The table below lists the maximum atomic spin moment, distance to the site's neighbours and change in volume per atom of 8 nitrogen-doped crystals, as calculated with PBEsol in VASP.

```
crystal,crystal structure,defect,max. spin moment of an atom (μB),mean distance to neighbours (Å),change in volume (%)
Sr2PdO3,Immm,"N-doped, cell of 30 atoms",0.395,1.9211,0.686
MgZnO2,R-3m,"N-doped, −3% biaxial strain in the (0001) plane, cell of 28 atoms",0.333,2.0845,0.457
AlInO3,R-3,"N-doped, cell of 40 atoms",0.494,2.0217,0.570
TiO2,Fd-3m,"N-doped, cell of 24 atoms",0.511,1.8760,0.924
SnO2,P4_2/mnm,"N-doped, cell of 24 atoms",0.577,2.1081,0.986
SrSnCO,P3m1,"N-doped, cell of 36 atoms",0.090,2.2648,0.443
BaSnO3,I4/mcm,"N-doped, cell of 30 atoms",0.512,2.0812,0.694
Ta2O5,Cmmm,"N-doped, cell of 28 atoms",0.496,1.9888,-0.149
```

A larger maximum atomic spin moment is usually accompanied by a larger change in volume per atom in this table. Not every crystal fits. N-doped Ta2O5 has a larger maximum atomic spin moment than N-doped Sr2PdO3 (0.496 μB against 0.395 μB), but a smaller change in volume per atom (-0.149 % against 0.686 %). With maximum atomic spin moments of 0.494 μB and 0.496 μB, N-doped AlInO3 and N-doped Ta2O5 are almost alike in this respect, whereas their changes in volume per atom, 0.570 % and -0.149 %, are clearly apart.